# Computed density of states near the Fermi level, mean nearest-neighbour distance, work function and surface energy in films that contain copper

This table holds the density of states near the Fermi level, mean nearest-neighbour distance, work function and surface energy of 10 films that contain copper. All values were computed in VASP at the PBEsol level.

| crystal | crystal structure | film | DOS within 0.2 eV of the Fermi level (states/eV per atom) | mean nearest-neighbour distance (Å) | work function (eV) | surface energy (J/m²) |
|---|---|---|---|---|---|---|
| SrCuPbO3(100) | Imm2 | 3.5 Å | 0.204 | 2.056 | 2.5 | 0.46 |
| Co2Cu(11-20) | CdI2 type | 4.9 Å | 0.941 | 2.349 | 4.5 | 2.54 |
| AlCu(11-20) | WC type | 5.5 Å | 0.485 | 2.463 | 4.1 | 1.32 |
| NiCu6(100) | C2/m | 12.4 Å | 0.434 | 2.463 | 4.7 | 1.83 |
| CoCuSn2(10-10) | P-3m1 | 13.8 Å | 0.691 | 2.514 | 4.3 | 1.24 |
| Al3Cu2(101) | I4/mmm | 10.9 Å | 0.404 | 2.532 | 4.3 | 1.34 |
| CuAuTe(010) | Cmcm | 17.7 Å | 0.263 | 2.558 | 4.3 | 0.28 |
| Hf2Al3Cu(010) | Cm | 6.4 Å | 0.712 | 2.605 | 4.5 | 1.89 |
| CuAuSnBi(11-20) | P3m1 | 6.5 Å | 0.522 | 2.667 | 4.5 | 0.74 |
| Al5Cu(100) | Cmmm | 7.9 Å | 0.407 | 2.670 | 4.4 | 1.15 |

The highest surface energy in the set belongs to Co2Cu(11-20) at 2.54 J/m², the lowest to CuAuTe(010) at 0.28 J/m². On the whole, the density of states near the Fermi level rises with the surface energy: where the surface energy is higher, the density of states near the Fermi level tends to be higher too. Al3Cu2(101) and CuAuSnBi(11-20) go the other way. Although the surface energy of Al3Cu2(101) is higher (1.34 J/m² versus 0.74 J/m²), its density of states near the Fermi level of 0.404 states/eV per atom is lower than the 0.522 states/eV per atom found for CuAuSnBi(11-20).